### Computed values: gap between filled and empty levels, change in volume per atom and distance to the site's neighbours of point defects in crystals that contain nitrogen

Each row is one of 6 point defects in crystals that contain nitrogen. The gap between filled and empty levels, change in volume per atom and distance to the site's neighbours come from calculations with r2SCAN0. The program was the unnamed code.

| crystal | crystal structure | defect | gap between filled and empty levels (eV) | change in volume (%) | mean distance to neighbours (Å) |
|---|---|---|---|---|---|
| Mg2PN3 | Cmc2_1 | In-doped, cell of 48 atoms | 2.01 | 1.832 | 2.295 |
| Mg3BN3 | P6_3/mmc | 16.7% Ge | 2.36 | 2.097 | 1.744 |
| SiGe4SnN8 | I-4 | Al-doped, cell of 28 atoms | 2.44 | 0.344 | 1.869 |
| CuPN2 | I-42d | Cl-doped, cell of 32 atoms | 2.81 | 5.990 | 2.149 |
| Y2C3N6 | C2/m | 16.7% As | 2.97 | 26.249 | 1.784 |
| CuBC4N4 | P-43m | P-doped, cell of 40 atoms | 4.97 | 2.619 | 1.524 |

Of all the crystals here, P-doped CuBC4N4 has the largest gap between filled and empty levels: 4.97 eV. At the other end sits In-doped Mg2PN3, with 2.01 eV. Compare the change in volume per atom with the gap between filled and empty levels. In most cases the crystal whose change in volume per atom is larger also has the larger gap between filled and empty levels. In-doped Mg2PN3 and Al-doped SiGe4SnN8 break the pattern. With 1.832 % against 0.344 %, In-doped Mg2PN3 has the larger change in volume per atom. Its gap between filled and empty levels of 2.01 eV is smaller than the 2.44 eV of Al-doped SiGe4SnN8.